**Silver vacancies: calculated maximum shift of a host atom and density of states near the Fermi level**

The maximum shift of a host atom and density of states near the Fermi level of 8 silver vacancies are listed in the table below. All values were calculated at the PBE level with VASP.

| crystal | crystal structure | defect | max. shift of a host atom (Å) | DOS within 0.4 eV of the Fermi level (states/eV per atom) |
|---|---|---|---|---|
| MgAg2 | C2/m | Ag vacancy (site 2 of 3), cell of 35 atoms | 0.14 | 0.32 |
| Ag5Pb2O6 | P-31m | Ag vacancy (6-fold site), cell of 25 atoms | 0.12 | 0.09 |
| Li2AgSn | F-43m | Ag vacancy, cell of 31 atoms | 0.10 | 0.30 |
| LiMg3Ag4 | Im-3m | Ag vacancy, cell of 31 atoms | 0.07 | 0.31 |
| InAg9SnSb | P4mm | Ag vacancy (next to 8 Ag and 4 Sb), cell of 23 atoms | 0.06 | 0.36 |
| AlAg | R-3m | Ag vacancy, cell of 31 atoms | 0.05 | 0.35 |
| Ag5Au3 | P-6m2 | Ag vacancy (site 2 of 3), cell of 23 atoms | 0.04 | 0.29 |
| NaAg2 | cubic Laves | Ag vacancy, cell of 23 atoms | 0.02 | 0.29 |

No clear relation between the maximum shift of a host atom and the density of states near the Fermi level is apparent in this table. Among the crystals considered, the Ag vacancy in InAg9SnSb has the highest density of states near the Fermi level, at 0.36 states/eV per atom, while the lowest density of states near the Fermi level, 0.09 states/eV per atom, is obtained for the Ag vacancy in Ag5Pb2O6.